# Band gaps for a set of crystals that contain chlorine

For 12 crystals that contain chlorine, we collect here the band gaps as obtained from PBEsol calculations carried out in GPAW 26.7.0. The mean atomic mass is not a result of the calculations but follows directly from the chemical formula.

```
crystal               structure  band gap (eV)  mean atomic mass (u)
Ba2Hf2SiCl5                Immm           0.00                 83.70
Cs2PbCl6                  Fm-3m           1.36                 76.19
Hg2P3Cl                    C2/c           1.00                 88.26
Li2AgCl3                   Immm           2.48                 38.02
Ag5I2Cl3                   Immm           0.60                 89.95
TiNbAs2Cl2                 P2/m           0.00                 60.25
Na3SbAs2Cl2                Fmm2           0.00                 51.43
Ca2Si2AsP2Cl3                Cm           0.00                 37.95
CsTiCl3        cubic perovskite           0.00                 57.43
NaBr2Cl                  P4/mmm           1.04                 54.56
Zn2CdHgP2Cl2               Pmm2           1.25                 72.08
K2NaGaCl6                 Fm-3m           2.80                 38.36
```

For the 3 entries that contain arsenic, the mean band gap comes to 0.00 eV. The other entries average 1.17 eV. Within this table, the band gap and the mean atomic mass show no clear relation to each other.